Distance to the site's neighbours and density of states near the Fermi level in point defects in crystals that contain selenium

The following table gives distance to the site's neighbours and density of states near the Fermi level for 7 point defects in crystals that contain selenium. Each value is a calculated one. The method is r2SCAN, and the program is VASP.

```
crystal,crystal structure,defect,mean distance to neighbours (Å),DOS within 0.4 eV of the Fermi level (states/eV per atom)
NbSe2,–,"12.5% As, sheet",2.56,0.7
Ti3Te2Se2,Pm,25% Br,2.73,0.7
Se,Pm-3m,"I-doped, cell of 64 atoms",3.04,0.5
PdTeSe,P3m1,"Br-doped, cell of 27 atoms",2.67,0.4
KCu4Se3,P4/mmm,"Ba-doped, cell of 32 atoms",3.40,0.4
TiSnSe2S2,–,"25% Bi, sheet",2.80,0.2
HfSnSe2S2,–,"25% Sb, sheet",2.67,0.1
```

The distance to the site's neighbours is largest for Ba-doped KCu4Se3, at 3.40 Å. It is smallest for NbSe2 with 12.5% As, at 2.56 Å. The distance to the site's neighbours and the density of states near the Fermi level appear unrelated in this table.